Worked example: density of states near the Fermi level and work function of films that contain palladium

Using vdW-DF-C09 as implemented in SIESTA, the density of states near the Fermi level and work function were calculated for 9 films that contain palladium. The results are shown below. The structures were not relaxed with the same method: that step was done earlier with PBEsol.

| crystal | crystal structure | film | DOS within 0.2 eV of the Fermi level (states/eV per atom) | work function (eV) |
|---|---|---|---|---|
| Mn2NiPd(110) | P4/mmm | 4.1 Å | 0.6 | 4.346 |
| Ni3CuPd2(100) | – | 13 Å, Cu at the surface | 1.5 | 4.791 |
| NiPd(100) | – | 13 Å, Pd at the surface | 1.6 | 5.111 |
| PdPtSiGe(010) | Pmc2_1 | 12.2 Å | 0.4 | 4.323 |
| Li2Au3Pd3(111) | – | 9 Å, Pd at the surface | 0.3 | 4.609 |
| Ni3Pd2Pt(100) | – | 13 Å, Pt at the surface | 1.7 | 5.368 |
| Ni3AuPd2(100) | – | 13 Å, Au at the surface | 1.5 | 5.181 |
| PdSb2(001) | Pa-3 | 12.9 Å | 0.3 | 4.501 |
| Pd2Pt3(100) | C2/m | 12.0 Å | 1.8 | 5.298 |

Averaged over the 5 crystals that contain nickel, the density of states near the Fermi level is 1.4 states/eV per atom, against 0.7 states/eV per atom for the remaining crystals. If we order the crystals by density of states near the Fermi level, the work function mostly increases along the list as well. Check Mn2NiPd(110) and Li2Au3Pd3(111) for yourself. Mn2NiPd(110) has the higher density of states near the Fermi level (0.6 states/eV per atom, against 0.3 states/eV per atom for Li2Au3Pd3(111)), yet its work function (4.346 eV) is smaller than that of Li2Au3Pd3(111) (4.609 eV).